We calculated the density of states near the Fermi level, minimum optical phonon frequency and maximum zone-centre phonon frequency without LO shift of 10 crystals of space group F-43m with PBEsol in GPAW and give the results in the table.

| crystal | DOS within 0.2 eV of the Fermi level (states/eV per atom) | min. optical phonon at Γ (cm⁻¹) | max. phonon at Γ, no LO shift (cm⁻¹) |
|---|---|---|---|
| Li2AlPd | 0.370 | 202.26 | 439.69 |
| Li2GaPd | 0.361 | 155.56 | 427.91 |
| Li2InIr | 0.314 | 151.95 | 395.36 |
| Li2InPd | 0.369 | 143.51 | 386.22 |
| AlCoNiRu | 1.014 | 208.86 | 347.84 |
| LiMgAgSn | 0.188 | 115.47 | 308.41 |
| Li2AuBi | 0.122 | 80.56 | 290.39 |
| LuAlNiRe | 0.804 | 143.44 | 277.51 |
| CaLiIn2 | 0.553 | 96.44 | 266.22 |
| Cu2AgSn | 0.223 | 103.72 | 164.08 |

No crystal here has a maximum zone-centre phonon frequency without LO shift above that of Li2AlPd, which is 439.69 cm⁻¹, and none has one below that of Cu2AgSn, which is 164.08 cm⁻¹. Crystals with a higher minimum optical phonon frequency mostly have a higher maximum zone-centre phonon frequency without LO shift as well, though not in every case. One case against the tendency: AlCoNiRu has a minimum optical phonon frequency of 208.86 cm⁻¹ and Li2GaPd one of 155.56 cm⁻¹, but the maximum zone-centre phonon frequency without LO shift of AlCoNiRu (347.84 cm⁻¹) is lower than that of Li2GaPd (427.91 cm⁻¹). The same holds for Cu2AgSn against Li2AuBi. With 103.72 cm⁻¹, the minimum optical phonon frequency of Cu2AgSn is higher than that of Li2AuBi (80.56 cm⁻¹), and still the maximum zone-centre phonon frequency without LO shift of Cu2AgSn, 164.08 cm⁻¹, is lower than that of Li2AuBi, 290.39 cm⁻¹. Replacing one element by the next heavier one of its group lowers the maximum zone-centre phonon frequency without LO shift each time: Li2AlPd 439.69 cm⁻¹, Li2GaPd 427.91 cm⁻¹, Li2InPd 386.22 cm⁻¹. Averaged over the 3 crystals that contain palladium, the maximum zone-centre phonon frequency without LO shift is 417.94 cm⁻¹. Over the rest it is 292.83 cm⁻¹.